# Calculated band gap and electron affinity of films with (0001) faces

For 6 films with (0001) faces, the band gap and electron affinity were calculated with HSE03, using VASP, and are collected in the table. The crystal structures had been relaxed beforehand with PBE.

```
crystal        crystal structure                     film  band gap (eV)  electron affinity (eV)
NaLi2Bi(0001)                  –   8 Å, Na at the surface           0.35                     1.8
CsRb2Bi(0001)                  –  12 Å, Cs at the surface           0.34                     1.8
Li3Bi(0001)                    –   8 Å, Li at the surface           1.28                     2.0
Na3P(0001)              P6_3/mmc                   13.3 Å           0.86                     2.0
Rb2KBi(0001)                   –   12 Å, K at the surface           0.36                     2.2
SiO2(0001)                P3_121                    7.4 Å           4.84                     4.7
```

Where the electron affinity is larger, the band gap is usually larger too. Not all crystals follow this pattern. For Rb2KBi(0001), the electron affinity is 2.2 eV and thus larger than the 2.0 eV of Li3Bi(0001), while the band gap of Rb2KBi(0001) (0.36 eV) is smaller than that of Li3Bi(0001) (1.28 eV).